The table below lists the density of states near the Fermi level and density of 14 crystals that contain gold, all calculated with PBEsol in VASP 6.6.1.

```
crystal        structure  DOS within 0.2 eV of the Fermi level (states/eV per atom)  density (g/cm³)
Be5Au              F-43m                                                       0.15              7.2
GaAu                Pnma                                                       0.23             12.8
Ag5Au3                Pm                                                       0.28             14.0
Cd3Au         Cu3Au type                                                       0.29             11.6
InCuAg2Au            R3m                                                       0.29             11.6
AlGaAuP3            P3m1                                                       0.32              5.3
MgAuSn      half-Heusler                                                       0.34              8.5
AlAuSn2            P-3m1                                                       0.39              8.4
Cd2Au       antifluorite                                                       0.39             10.4
Zn3Ni3Au2          P-4m2                                                       0.39             12.2
In4Au             I4_1/a                                                       0.41              9.1
CoAuSn4           P4/mmm                                                       0.47              9.3
Sr2Au2SiGe          Pmm2                                                       0.53              7.7
ScAu           CsCl type                                                       0.76             10.6
```

There is no obvious pattern linking the density of states near the Fermi level to the density in this set. Ag5Au3 has the highest density in the table, 14.0 g/cm³, and AlGaAuP3 the lowest density, 5.3 g/cm³.